Summary of formation energy, volume per atom and lattice parameter b for crystals of space group Pm that contain silicon

The following table contains calculated values of the formation energy, volume per atom and lattice parameter b for 15 crystals of space group Pm that contain silicon. The calculations were performed in VASP 6.6.1 with LDA.

| crystal | formation energy (eV/atom) | volume per atom (Å³) | b (Å) |
|---|---|---|---|
| Ga3Au2Ir2Si3 | −0.2551 | 15.9 | 3.93 |
| ZrHfNi2Si4 | −0.6967 | 13.7 | 3.81 |
| Si5SnAs8 | 0.1531 | 23.0 | 3.68 |
| Zr2NiPtSi4 | −0.6531 | 15.6 | 3.67 |
| ZrHfV2Si4 | −0.6722 | 14.6 | 3.66 |
| Hf2NiPtSi4 | −0.5994 | 15.3 | 3.65 |
| Pt8Si5Ge3 | −0.6476 | 15.2 | 3.62 |
| PdPt3Si4 | −0.7147 | 14.7 | 3.57 |
| PdPtSiGe | −0.5966 | 15.1 | 3.55 |
| PdIrSiGe | −0.5842 | 14.8 | 3.53 |
| NiPdPt2Si4 | −0.6625 | 13.9 | 3.50 |
| TiSi8SnC10 | −0.0764 | 10.9 | 3.12 |
| NiPd2RuSi4 | −0.6438 | 13.3 | 3.11 |
| Ni3RuSi3Ge | −0.5570 | 12.3 | 3.06 |
| Hf2CoPtSi4 | −0.5633 | 15.0 | 2.97 |

No clear relation between volume per atom and formation energy is apparent in this table. Of the crystals in the table, Si5SnAs8 has the highest formation energy, at 0.1531 eV/atom, and PdPt3Si4 has the lowest, at −0.7147 eV/atom.